The table below covers 8 films that contain gallium. Its columns give the electron affinity, band gap and ionisation energy. None of these values was measured. They come from PBEsol+D3(BJ) calculations in SIESTA. Before these calculations, the structures had been relaxed with PBE.

| crystal | crystal structure | film | electron affinity (eV) | band gap (eV) | ionisation energy (eV) |
|---|---|---|---|---|---|
| GaIn2SbAs2(010) | Imm2 | 19.6 Å | 4.234 | 0.3 | 4.50 |
| Ga3Sb2As(010) | Imm2 | 12.9 Å | 4.129 | 0.4 | 4.50 |
| GaIn3N4(010) | Cm | 5.2 Å | 4.735 | 0.4 | 5.17 |
| Al3GaAs3P(010) | Cm | 10.0 Å | 4.451 | 0.8 | 5.26 |
| GaInAsP(11-20) | R3m | 12.4 Å | 3.968 | 1.0 | 4.99 |
| GaInP2(11-20) | R3m | 8.1 Å | 3.848 | 1.4 | 5.21 |
| Al3Ga2Sb4As(11-20) | R3m | 4.3 Å | 3.577 | 1.4 | 5.00 |
| GaInO3(100) | C2/m | 6.5 Å | 5.034 | 1.7 | 6.74 |

Among the crystals that contain arsenic, 5 in all, the mean ionisation energy is 4.85 eV. Among the others it is 5.71 eV. Compare the band gap with the ionisation energy. On the whole, a larger band gap comes with a higher ionisation energy. The tendency does not always hold. For Al3Ga2Sb4As(11-20) the band gap is 1.4 eV, for Al3GaAs3P(010) it is 0.8 eV. The ionisation energy of Al3Ga2Sb4As(11-20) is 5.00 eV, which is lower than the 5.26 eV of Al3GaAs3P(010). GaInAsP(11-20) and GaIn3N4(010) are another exception. GaInAsP(11-20) has the larger band gap (1.0 eV against 0.4 eV). Yet its ionisation energy is lower: 4.99 eV against 5.17 eV.